The table covers 12 point defects in crystals that contain silver. Their density of states near the Fermi level and change in volume per atom were not measured but calculated, using PBEsol as implemented in VASP 6.6.1.

```
crystal     crystal structure                      defect  DOS within 0.4 eV of the Fermi level (states/eV per atom)  change in volume (%)
AgPt                     R-3m                      25% Li                                                        0.4                 -2.86
Li4CuAgBi2                R3m                      25% Sn                                                        0.1                 -2.86
In4Ag3                   Amm2                      25% Cd                                                        0.3                 -2.55
Ag3As                  P6_3cm  Ge-doped, cell of 24 atoms                                                        0.2                 -0.52
Al5Ag                    C2/m  Zn-doped, cell of 36 atoms                                                        0.4                 -0.38
BaAlAgH6                F-43m  Ga-doped, cell of 36 atoms                                                        0.1                 -0.20
AgAu2                    Immm                    5.56% Ga                                                        0.3                 -0.20
Ni7Ag                   Fm-3m                    3.57% Co                                                        1.5                  0.01
AlCu3Ag4                 Pmm2                    12.5% Cd                                                        0.3                  1.16
Al3Cu4Ag3                P3m1                      25% Pt                                                        0.3                  1.99
InAg                       Pm                      20% Cd                                                        0.4                  5.23
Ag5Pb2O6                P-31m  Cl-doped, cell of 26 atoms                                                        0.1                  6.02
```

Across these crystals, the change in volume per atom and the density of states near the Fermi level varied without any clear relation to each other.